Calculated mean nearest-neighbour distance, density of states near the Fermi level and surface energy for films with (001) faces

We calculated mean nearest-neighbour distance, density of states near the Fermi level and surface energy for 15 films with (001) faces. The method was PBE, and the program was VASP.

```
crystal,crystal structure,film,mean nearest-neighbour distance (Å),DOS within 0.2 eV of the Fermi level (states/eV per atom),surface energy (J/m²)
PdSe2(001),Pa-3,9.3 Å,2.4741,0.5,0.2
Cu2Sb(001),P4/nmm,6.1 Å,2.6246,0.4,0.4
PdSbS(001),P2_13,9.4 Å,2.4899,0.4,0.4
NiAsSe(001),P2_13,5.9 Å,2.3658,0.8,0.5
LaC2(001),I4/mmm,13.1 Å,1.7176,0.3,0.8
Au(001),fcc,8.3 Å,2.9178,0.3,0.9
Zr2TiN3(001),I4/mmm,6.8 Å,2.1780,0.4,1.1
RhRuO4(001),P2_1/c,5.1 Å,1.8913,0.5,1.2
ScAg2(001),I4/mmm,17.9 Å,2.9320,0.7,1.3
Pd(001),fcc,9.8 Å,2.7680,2.2,1.5
FeCoNi(001),P2/m,12.3 Å,2.4734,0.9,2.0
VPt2(001),Immm,16.9 Å,2.6993,1.1,2.2
IrMo(001),Pmma,9.7 Å,2.7053,0.9,2.4
Fe2Ni(001),I4/mmm,5.6 Å,2.4888,1.0,2.5
FeB(001),Cmcm,7.4 Å,1.9401,0.8,3.1
```

Between the density of states near the Fermi level and the mean nearest-neighbour distance, this table shows no clear connection.